### Computed elastic constant C11, lattice parameter c and elastic constant C13 of crystals with the hcp structure

This memo reports elastic constant C11, lattice parameter c and elastic constant C13 for 9 crystals with the hcp structure. All values come from PBE calculations in GPAW 26.7.0.

\begin{tabular}{lrrr}
\hline
crystal & C11 (GPa) & c (Å) & C13 (GPa) \\
\hline
Mg & 60.0 & 5.12 & 23 \\
Pd & 227.2 & 4.64 & 121 \\
Hf & 180.5 & 5.07 & 69 \\
Ag & 139.0 & 4.78 & 60 \\
Cu & 205.3 & 4.21 & 85 \\
Rh & 419.3 & 4.40 & 173 \\
Zr & 144.2 & 5.17 & 67 \\
Tl & 29.7 & 5.50 & 22 \\
Au & 171.8 & 4.86 & 109 \\
\hline
\end{tabular}

In general, where the elastic constant C13 is higher, the elastic constant C11 is higher too. One exception is Au compared with Hf. Its elastic constant C13 is higher (109 GPa against 69 GPa), while its elastic constant C11 is lower (171.8 GPa against 180.5 GPa). Rh has the highest elastic constant C11 in the table, at 419.3 GPa, and Tl the lowest, at 29.7 GPa.